# Zinc vacancies in crystals that contain selenium and their outward shift of the neighbours, defect formation energy and maximum gap near the Fermi level

The numbers below are calculated, not measured. They give outward shift of the neighbours, defect formation energy and maximum gap near the Fermi level for 7 zinc vacancies in crystals that contain selenium, from PBE runs in the unnamed plane-wave code.

| crystal | crystal structure | defect | mean outward shift of neighbours (Å) | defect formation energy (eV) | max. gap near the Fermi level (eV) |
|---|---|---|---|---|---|
| Zn2InAgSe4 | Cm | Zn vacancy (site 1 of 2), cell of 31 atoms | -0.10 | 2.28 | 0.372 |
| Zn4Cd3HgSe8 | R3m | Zn vacancy (site 2 of 2), cell of 31 atoms | -0.06 | 3.05 | 0.491 |
| Zn5TeSe3S | Imm2 | Zn vacancy (site 2 of 5), cell of 29 atoms | -0.23 | 2.17 | 0.718 |
| Zn7HgSe2S6 | Cm | Zn vacancy (site 5 of 7), cell of 31 atoms | -0.07 | 3.34 | 1.288 |
| MgZnSe2 | P3m1 | Zn vacancy, cell of 35 atoms | 0.06 | 3.58 | 1.510 |
| MgZnSeS | P3m1 | Zn vacancy (next to 3 S and 1 Se), cell of 47 atoms | 0.01 | 4.00 | 1.821 |
| ZnAl2Se4 | I-4 | Zn vacancy, cell of 34 atoms | -0.08 | 3.29 | 1.914 |

The largest maximum gap near the Fermi level in the table belongs to the Zn vacancy in ZnAl2Se4 (1.914 eV). The smallest belongs to the Zn vacancy in Zn2InAgSe4 (0.372 eV). If you sort by maximum gap near the Fermi level, the defect formation energy mostly rises along with it. A larger maximum gap near the Fermi level tends to mean a higher defect formation energy. The Zn vacancy in MgZnSe2 and the Zn vacancy in ZnAl2Se4 are a counterexample. With 1.914 eV against 1.510 eV, the Zn vacancy in ZnAl2Se4 has the larger maximum gap near the Fermi level. But its defect formation energy is lower: 3.29 eV, against 3.58 eV for the Zn vacancy in MgZnSe2.